Maximum gap near the Fermi level, outward shift of the neighbours and maximum shift of a host atom across point defects in crystals that contain molybdenum

For 9 point defects in crystals that contain molybdenum we calculated the maximum gap near the Fermi level, outward shift of the neighbours and maximum shift of a host atom with GFN1-xTB in tblite 0.8.0, and the table collects those values.

| crystal | crystal structure | defect | max. gap near the Fermi level (eV) | mean outward shift of neighbours (Å) | max. shift of a host atom (Å) |
|---|---|---|---|---|---|
| WMoSe3S | P3m1 | Mo-on-W antisite, cell of 24 atoms | 0.92 | 0.0 | 0.029 |
| W2MoSe2S4 | P3m1 | Se vacancy (site 1 of 2), cell of 35 atoms | 0.28 | -0.1 | 0.102 |
| W3MoS8 | Pmm2 | S vacancy (site 1 of 4), cell of 23 atoms | 0.25 | -0.1 | 0.074 |
| W2Mo2Se5S3 | P3m1 | W-on-Mo antisite (next to 3 S and 3 Se), cell of 36 atoms | 0.74 | 0.0 | 0.039 |
| W2Mo2TeSe7 | Pm | Se vacancy (site 7 of 7), cell of 23 atoms | 0.24 | -0.2 | 0.242 |
| MoSeS | P-6m2 | Se-on-S antisite, +2% biaxial strain in the (0001) plane, cell of 24 atoms | 0.94 | 0.0 | 0.024 |
| W3MoSe6S2 | Pm | Mo-on-W antisite (site 2 of 3), cell of 24 atoms | 1.31 | 0.0 | 0.031 |
| WMo2Se6 | – | Se-on-Mo antisite (site 1 of 2), sheet, cell of 27 atoms | 0.51 | 0.0 | 0.099 |
| W3MoSe5S3 | P3m1 | S-on-Se antisite (site 2 of 5), cell of 36 atoms | 1.04 | 0.0 | 0.036 |

Among these crystals, the Se vacancy in W2Mo2TeSe7 has the largest maximum shift of a host atom, 0.242 Å, while the Se-on-S antisite in MoSeS has the smallest, 0.024 Å. If you sort by maximum gap near the Fermi level, the maximum shift of a host atom mostly goes down, so a larger maximum gap near the Fermi level tends to come with a smaller maximum shift of a host atom. Not every crystal fits, though. The Mo-on-W antisite in W3MoSe6S2 has a maximum gap near the Fermi level of 1.31 eV against 0.94 eV for the Se-on-S antisite in MoSeS, but its maximum shift of a host atom, at 0.031 Å, is larger than the 0.024 Å of the Se-on-S antisite in MoSeS.